This table holds change in volume per atom and distance to the site's neighbours of 6 point defects in crystals that contain hafnium, each computed with TPSS using VASP 6.6.1.

```
crystal     crystal structure                      defect  change in volume (%)  mean distance to neighbours (Å)
HfO2                 I4_1/amd  Pd-doped, cell of 30 atoms                  -1.2                           2.0380
Hf2TiVO8                   Pm  In-doped, cell of 24 atoms                  -0.6                           2.1298
Hf8C5                    R-3m                    12.5% Zr                   0.6                           2.2982
HfSiO4                   Cmmm                    12.5% Cl                  11.9                           2.4035
HfNb3Al2C2               P3m1                    12.5% Ga                   0.0                           3.0304
YZrHf2                   Pmm2                       25% W                  -4.1                           3.1667
```

Knowing the distance to the site's neighbours of a crystal here says little about its change in volume per atom. The mean distance to the site's neighbours is 2.1904 Å among the 3 crystals that contain oxygen and 2.8318 Å among the rest. The distance to the site's neighbours spans 2.0380 Å (Pd-doped HfO2) to 3.1667 Å (YZrHf2 with 25% W).